Calculations with PBE in Quantum ESPRESSO supply the density of states near the Fermi level, surface energy and work function of 11 films with (001) faces, and these values make up the table below.

```
crystal       crystal structure    film  DOS within 0.2 eV of the Fermi level (states/eV per atom)  surface energy (J/m²)  work function (eV)
Pt(001)                     fcc   7.9 Å                                                       1.90                  1.841                 5.6
WO2(001)               P4_2/mnm   4.1 Å                                                       0.29                  1.730                 3.3
ZrTi4N5(001)               Immm  22.9 Å                                                       0.46                  2.578                 3.0
TaNb2(001)                 Fmmm  14.0 Å                                                       1.35                  2.030                 4.5
YS(001)               rock salt  16.6 Å                                                       0.41                  0.536                 2.4
Rh(001)                     fcc   7.7 Å                                                       2.05                  2.484                 5.1
TiSi(001)                  Pnma  12.5 Å                                                       0.80                  2.441                 4.1
IrRu(001)                  Pmmn  14.2 Å                                                       1.24                  3.515                 4.8
Fe(001)                     bcc   5.7 Å                                                       1.33                  2.489                 4.0
Pt2Ir(001)                 Immm  16.7 Å                                                       1.78                  1.896                 5.3
PdSi(001)                 P2_13   9.8 Å                                                       0.38                  0.600                 4.6
```

On the whole, crystals with a larger work function also have a higher density of states near the Fermi level. One exception is PdSi(001). Its work function of 4.6 eV exceeds the 4.0 eV of Fe(001), while its density of states near the Fermi level, at 0.38 states/eV per atom, is lower than that of Fe(001), at 1.33 states/eV per atom. A further exception should be recorded. Of WO2(001) and YS(001), it is WO2(001) that has the larger work function (3.3 eV, compared with 2.4 eV for YS(001)). Nevertheless, its density of states near the Fermi level is lower, with 0.29 states/eV per atom for WO2(001) and 0.41 states/eV per atom for YS(001). The work function ranges from 2.4 eV for YS(001) to 5.6 eV for Pt(001).